### Volume per atom and density calculated for crystals that contain arsenic

For this part of the report, 10 crystals that contain arsenic were calculated with PBEsol in GPAW, and their volume per atom and density are given in the table.

| crystal | structure | volume per atom (Å³) | density (g/cm³) |
|---|---|---|---|
| AlGa3InAs5 | C2 | 23.95 | 5.03 |
| AsTe | rock salt | 24.85 | 6.77 |
| Ta2NbAs2P | Pm | 17.60 | 10.00 |
| BaCd2As2 | P-3m1 | 26.71 | 6.37 |
| AlGaBiAs | I2_12_12_1 | 27.00 | 5.85 |
| TaNbAs2O8 | Pm | 12.68 | 6.02 |
| In5SbAs4 | Cm | 29.22 | 5.66 |
| AgAsSe2 | R3m | 20.90 | 6.77 |
| Al2GaAsP2 | P3m1 | 21.33 | 3.38 |
| AlGaBAs3 | P3m1 | 19.82 | 4.64 |

No clear relation between volume per atom and density could be seen in this table. The relation used was that density is the mean atomic mass over the volume per atom. Taking mass in u and volume in Å³, multiplying by 1.6605 gave g/cm³. Of all the crystals in the table, In5SbAs4 had the largest volume per atom (29.22 Å³), and TaNbAs2O8 had the smallest volume per atom (12.68 Å³).